## Defect formation energy, maximum gap near the Fermi level and maximum atomic spin moment of point defects in crystals that contain oxygen

This table holds 7 point defects in crystals that contain oxygen. For each one it gives the defect formation energy, maximum gap near the Fermi level and maximum atomic spin moment, as calculated with PBEsol in GPAW 26.7.0.

| crystal | crystal structure | defect | defect formation energy (eV) | max. gap near the Fermi level (eV) | max. spin moment of an atom (μB) |
|---|---|---|---|---|---|
| Zr3HfO8 | P-42m | Zr vacancy (4-fold site), cell of 23 atoms | 16.59 | 3.0 | 0.4 |
| MgZnSiO4 | I2_12_12_1 | Si vacancy, cell of 27 atoms | 14.50 | 2.6 | 0.5 |
| YNbGe2O8 | I-4 | Ge vacancy (site 2 of 2), cell of 23 atoms | 10.63 | 2.2 | 0.4 |
| SnSiO4 | P-42_1m | Si vacancy, cell of 23 atoms | 13.86 | 2.2 | 0.4 |
| Ba2ZnMoO6 | Fm-3m | Mo vacancy, cell of 39 atoms | 15.60 | 1.8 | 0.1 |
| MoPbO4 | I4_1/a | O vacancy, cell of 23 atoms | 5.21 | 1.6 | 1.2 |
| ZnCdSnO4 | Imma | Cd-on-Sn antisite, cell of 28 atoms | 4.40 | 0.6 | 0.2 |

As a rule, the defect formation energy is higher where the maximum gap near the Fermi level is larger. The rule does not always hold. Among the departures from this tendency is the Ge vacancy in YNbGe2O8. Its maximum gap near the Fermi level of 2.2 eV exceeds the 1.8 eV of the Mo vacancy in Ba2ZnMoO6, whereas its defect formation energy (10.63 eV) is lower than the 15.60 eV found for the Mo vacancy in Ba2ZnMoO6. The maximum gap near the Fermi level is largest for the Zr vacancy in Zr3HfO8 (3.0 eV) and smallest for the Cd-on-Sn antisite in ZnCdSnO4 (0.6 eV). Each defect is neutral, and its energy is for exchange of atoms with the pure elements.